Listed below are the Poisson's ratio, formation energy and longitudinal speed of sound of 17 crystals of space group C2/m that contain carbon, as calculated with MACE-MPA-0 in MACE.

| crystal | Poisson's ratio | formation energy (eV/atom) | longitudinal speed of sound (km/s) |
|---|---|---|---|
| Ti5CN4 | 0.21 | −1.6300 | 9.9 |
| ZrHf5C6 | 0.21 | −1.0015 | 6.9 |
| Zr6C5 | 0.23 | −0.8706 | 7.9 |
| Zr3CN2 | 0.24 | −1.5078 | 8.2 |
| HfTa3C4 | 0.24 | −0.7811 | 6.9 |
| Hf5C2N3 | 0.24 | −1.5695 | 6.3 |
| Zr5CN4 | 0.25 | −1.6138 | 8.0 |
| Si5C | 0.25 | 0.2205 | 7.4 |
| Ta4VC5 | 0.25 | −0.6047 | 6.9 |
| HfTa2Mo2C5 | 0.26 | −0.4570 | 7.0 |
| TaNbC2 | 0.27 | −0.5966 | 7.6 |
| Ta2Nb3C5 | 0.27 | −0.5866 | 7.7 |
| Ta2VMoC4 | 0.27 | −0.4111 | 7.3 |
| Ta2Nb2CN3 | 0.28 | −0.9327 | 6.9 |
| HfNbAl4C6 | 0.31 | 0.0651 | 6.8 |
| Ca2CdC3N6 | 0.36 | −0.6667 | 6.0 |
| ZrAl5C6 | 0.36 | 0.2873 | 7.7 |

Crystals with a higher Poisson's ratio tend to have a higher formation energy as well. The tendency does not hold for Ca2CdC3N6 and Si5C. With a Poisson's ratio of 0.36, Ca2CdC3N6 exceeds Si5C (0.25), but its formation energy, −0.6667 eV/atom, is lower than that of Si5C, 0.2205 eV/atom. The 6 crystals that contain nitrogen have a mean formation energy of −1.3201 eV/atom, compared with −0.4306 eV/atom for the remaining crystals.